The band gap and formation energy of crystals of three elements from calculation

The table lists the band gap and formation energy of 12 crystals of three elements. All values were calculated with r2SCAN+D3(BJ) in VASP 6.6.1.

| crystal | structure | band gap (eV) | formation energy (eV/atom) |
|---|---|---|---|
| Sr4SeS3 | Pm-3m | 2.796 | -2.5055 |
| BiSI | Pnma | 2.125 | -0.6488 |
| CsAgO | Cmcm | 1.619 | -0.8451 |
| WMoSe4 | Amm2 | 1.029 | -0.6828 |
| Hf3Se5S | P31m | 0.914 | -1.6194 |
| Sb3As5Se12 | Pm | 0.593 | -0.1592 |
| ZnSnN2 | Pna2_1 | 0.572 | -0.1664 |
| Hf2TiSe6 | C2/m | 0.247 | -1.4669 |
| ZrMo3S8 | Imm2 | 0.000 | -1.1134 |
| TaSnS4 | P3m1 | 0.000 | -0.8681 |
| Ga4In2Se9 | C2/m | 0.000 | -0.5614 |
| Mo2Te3Se | Pm | 0.000 | -0.3678 |

Sorting the crystals by band gap does not put them in any clear order of formation energy.